### Point defects in crystals that contain antimony, calculated maximum shift of a host atom, defect formation energy and outward shift of the neighbours

The table lists maximum shift of a host atom, defect formation energy and outward shift of the neighbours for 12 point defects in crystals that contain antimony, calculated with MACE-MPA-0 in MACE.

| crystal | crystal structure | defect | max. shift of a host atom (Å) | defect formation energy (eV) | mean outward shift of neighbours (Å) |
|---|---|---|---|---|---|
| Al3SbAs2 | Imm2 | Sb vacancy, cell of 29 atoms | 0.675 | 2.8 | −0.51 |
| AlGaSbAs | P3m1 | Al vacancy, −2% biaxial strain in the (0001) plane, cell of 35 atoms | 0.322 | 1.7 | −0.23 |
| MnCoSb6 | C2/m | Sb vacancy (site 1 of 4), cell of 31 atoms | 0.309 | 2.1 | 0.11 |
| In6Sb2As3P | P3m1 | As vacancy (site 1 of 3), cell of 35 atoms | 0.273 | 0.5 | 0.23 |
| Mg14SnSb | Amm2 | Sb-on-Mg antisite (site 5 of 7), cell of 32 atoms | 0.223 | −0.3 | 0.03 |
| AlGa4InSb6 | P3m1 | Sb-on-Ga antisite (site 4 of 4), cell of 36 atoms | 0.222 | 1.0 | 0.20 |
| Al4Sb3As | Cm | Sb-on-As antisite, cell of 32 atoms | 0.161 | 0.5 | 0.15 |
| Y8SbAs3Te4 | R-3m | Te vacancy (site 1 of 2), cell of 31 atoms | 0.138 | 3.6 | −0.12 |
| GaIn2SbAs2 | P3m1 | Sb-on-As antisite (site 2 of 4), cell of 36 atoms | 0.131 | 0.4 | 0.13 |
| SrMg2Sb2 | P-3m1 | Sr vacancy, cell of 29 atoms | 0.088 | 3.6 | −0.03 |
| Al2In3Sb3As2 | Imm2 | Sb-on-In antisite (site 2 of 3), cell of 30 atoms | 0.078 | 1.0 | 0.07 |
| MnPtSb | half-Heusler | Mn vacancy, cell of 23 atoms | 0.064 | 0.8 | 0.06 |

No clear trend links the outward shift of the neighbours to the maximum shift of a host atom in these crystals. The Sb vacancy in Al3SbAs2 has the largest maximum shift of a host atom in the table, 0.675 Å, and the Mn vacancy in MnPtSb the smallest, 0.064 Å.